We calculated the maximum shift of a host atom, maximum gap near the Fermi level and outward shift of the neighbours of 7 oxygen vacancies in crystals that contain oxygen with PBE+D3(BJ), using VASP 6.6.1, and the results are collected in the table.

```
crystal  crystal structure                                                               defect  max. shift of a host atom (Å)  max. gap near the Fermi level (eV)  mean outward shift of neighbours (Å)
ZnO              rock salt                                          O vacancy, cell of 31 atoms                           0.08                               1.310                                 −0.08
Mg3H4O5              P-3m1                            O vacancy (site 2 of 3), cell of 47 atoms                           0.93                               4.492                                 −0.93
MgSn3O4             P2_1/m                            O vacancy (site 1 of 4), cell of 31 atoms                           0.18                               0.438                                 −0.05
ZrO2             CdI2 type                                          O vacancy, cell of 26 atoms                           0.07                               2.842                                  0.01
CdH2O2               P-3m1  O vacancy, +1% biaxial strain in the (0001) plane, cell of 44 atoms                           1.19                               2.163                                 −1.19
MgSn2O3             P2_1/m                           O vacancy (next to 4 Sn), cell of 23 atoms                           0.29                               0.626                                 −0.08
HfO2             CdI2 type                                          O vacancy, cell of 26 atoms                           0.05                               2.775                                  0.01
```

The maximum gap near the Fermi level spans from 0.438 eV for the O vacancy in MgSn3O4 up to 4.492 eV for the O vacancy in Mg3H4O5. Knowing the maximum gap near the Fermi level of a crystal in this table tells us little about its maximum shift of a host atom.